This table lists elastic constant C12, Grüneisen parameter, effective electron mass and Debye temperature for 7 crystals of two elements. All values were calculated with PBEsol in Quantum ESPRESSO 7.5.

```
crystal    structure  C12 (GPa)  Grüneisen parameter at 300 K  electron mass (mₑ)  elastic Debye temperature (K)
AlN        rock salt      167.2                           1.7               0.393                        1218.03
BAs         wurtzite       59.2                           0.8               0.309                         682.07
RuS2            Pa-3       72.2                           1.5               0.335                         620.74
MgS      zinc blende       50.7                           0.5               0.252                         350.53
SiS2          P3_221       28.8                           0.7               0.518                         322.59
BaSe3        P-42_1m       34.5                           1.5               0.358                         220.83
MgTe     zinc blende       31.7                           0.4               0.165                         182.69
```

- The elastic constant C12 ranges from 28.8 GPa for SiS2 to 167.2 GPa for AlN.
- The Debye temperatures mostly follow the elastic constants C12. A crystal with a higher elastic constant C12 usually has a higher Debye temperature.
- RuS2 and BAs run against this tendency. The elastic constant C12 of RuS2 is higher, at 72.2 GPa against 59.2 GPa. Yet its Debye temperature is lower, at 620.74 K against 682.07 K.